Distance to the site's neighbours, change in volume per atom and substitution energy across bromine-doped crystals, computed values

This report covers 14 bromine-doped crystals. Their distance to the site's neighbours, change in volume per atom and substitution energy were obtained from PBEsol calculations carried out with VASP 6.6.1.

<table>
<tr><th>crystal</th><th>crystal structure</th><th>defect</th><th>mean distance to neighbours (Å)</th><th>change in volume (%)</th><th>substitution energy (eV)</th></tr>
<tr><td>Zn6SeS5</td><td>P3m1</td><td>Br-doped, cell of 36 atoms</td><td>2.6339</td><td>2.99</td><td>1.899</td></tr>
<tr><td>Mg3TeSeS</td><td>Imm2</td><td>Br-doped, cell of 30 atoms</td><td>2.7971</td><td>2.79</td><td>1.498</td></tr>
<tr><td>Zn2BeHgTe4</td><td>Pmm2</td><td>Br-doped, cell of 32 atoms</td><td>2.7410</td><td>0.65</td><td>0.480</td></tr>
<tr><td>SrS2</td><td>I4/mcm</td><td>Br-doped, cell of 24 atoms</td><td>2.7564</td><td>2.01</td><td>0.322</td></tr>
<tr><td>MgCdSeS</td><td>R3m</td><td>Br-doped, cell of 28 atoms</td><td>2.8233</td><td>3.11</td><td>0.870</td></tr>
<tr><td>Se</td><td>P3_121</td><td>Br-doped, cell of 27 atoms</td><td>2.8318</td><td>1.98</td><td>0.459</td></tr>
<tr><td>TiWCS</td><td>P-6m2</td><td>Br-doped, cell of 32 atoms</td><td>2.7542</td><td>1.75</td><td>1.817</td></tr>
<tr><td>TiSn3Se4S4</td><td>Cm</td><td>Br-doped, cell of 24 atoms</td><td>2.8537</td><td>1.52</td><td>−0.893</td></tr>
<tr><td>MgSe2</td><td>Pa-3</td><td>Br-doped, cell of 24 atoms</td><td>2.7522</td><td>0.87</td><td>0.019</td></tr>
<tr><td>SiO2</td><td>P6_322</td><td>Br-doped, cell of 36 atoms</td><td>2.4475</td><td>1.75</td><td>5.460</td></tr>
<tr><td>MgZnSe2</td><td>P3m1</td><td>Br-doped, −0.8% biaxial strain in the (0001) plane, cell of 36 atoms</td><td>2.6911</td><td>0.70</td><td>1.206</td></tr>
<tr><td>OsSe2</td><td>Pa-3</td><td>Br-doped, cell of 24 atoms</td><td>2.5721</td><td>0.58</td><td>1.106</td></tr>
<tr><td>PtBiTe</td><td>P2_13</td><td>Br-doped, cell of 24 atoms</td><td>2.8411</td><td>0.08</td><td>0.412</td></tr>
<tr><td>Sb2TeSeS</td><td>P-1</td><td>Br-doped, cell of 30 atoms</td><td>3.0131</td><td>1.05</td><td>−0.112</td></tr>
</table>

There is a tendency in the table: a higher substitution energy mostly comes with a smaller distance to the site's neighbours. The tendency does not hold for Br-doped Mg3TeSeS and Br-doped Zn2BeHgTe4. The substitution energy of Br-doped Mg3TeSeS is higher, 1.498 eV compared with 0.480 eV, but its distance to the site's neighbours, 2.7971 Å, is larger than that of Br-doped Zn2BeHgTe4, 2.7410 Å. We see the same kind of deviation for Br-doped MgCdSeS relative to Br-doped MgSe2. Its substitution energy is higher (0.870 eV, compared with 0.019 eV for Br-doped MgSe2), and still its distance to the site's neighbours is larger, at 2.8233 Å as opposed to 2.7522 Å. The largest distance to the site's neighbours belongs to Br-doped Sb2TeSeS (3.0131 Å), the smallest distance to the site's neighbours to Br-doped SiO2 (2.4475 Å). For the 4 crystals that contain tellurium, the distance to the site's neighbours averages 2.8481 Å, compared with 2.7116 Å for all the others. The defect energies are for neutral defects, with atoms exchanged with the pure elements.